The table lists the calculated band gap, electron affinity and surface energy of 13 films with (11-20) faces that contain selenium, obtained at the PBEsol level with VASP.

| crystal | crystal structure | film | band gap (eV) | electron affinity (eV) | surface energy (J/m²) |
|---|---|---|---|---|---|
| Sc2SeC(11-20) | R3m | 5.6 Å | 0.716 | 2.84 | 0.81 |
| MgZn4Se4S(11-20) | R3m | 4.0 Å | 2.510 | 3.40 | 0.33 |
| AlCdAsSe(11-20) | R3m | 4.1 Å | 2.248 | 3.56 | 0.44 |
| Zn5TeSe2S2(11-20) | R3m | 7.9 Å | 1.954 | 3.61 | 0.32 |
| MgZnSe2(11-20) | R3m | 10.2 Å | 2.133 | 3.76 | 0.44 |
| Zn2CdSeS2(11-20) | P3m1 | 5.9 Å | 2.009 | 3.86 | 0.39 |
| ZnCdTeSe(11-20) | R3m | 6.4 Å | 1.541 | 3.89 | 0.35 |
| Cd4HgSe4S(11-20) | R3m | 4.3 Å | 1.732 | 3.93 | 0.26 |
| Sn2Pb3Se4S(11-20) | R3m | 6.4 Å | 0.296 | 4.04 | 0.48 |
| Ge3TeSeS(11-20) | P3m1 | 7.9 Å | 0.686 | 4.08 | 0.26 |
| CdHg2Se3(11-20) | P3m1 | 4.3 Å | 1.346 | 4.10 | 0.20 |
| Cd2Hg2Te3Se(11-20) | P3m1 | 11.3 Å | 0.821 | 4.41 | 0.17 |
| CdHgSeS(11-20) | P3m1 | 8.5 Å | 1.216 | 4.56 | 0.24 |

The electron affinity ranged from 2.84 eV for Sc2SeC(11-20) to 4.56 eV for CdHgSeS(11-20). The surface energy and the electron affinity tended to move in opposite directions in this table. A counterexample came from Sn2Pb3Se4S(11-20) and MgZn4Se4S(11-20): with 0.48 J/m² the surface energy of Sn2Pb3Se4S(11-20) was higher than the 0.33 J/m² of MgZn4Se4S(11-20), but its electron affinity of 4.04 eV was larger than 3.40 eV. For the 4 crystals that contain mercury, the average electron affinity was 4.25 eV. The remaining crystals averaged 3.67 eV.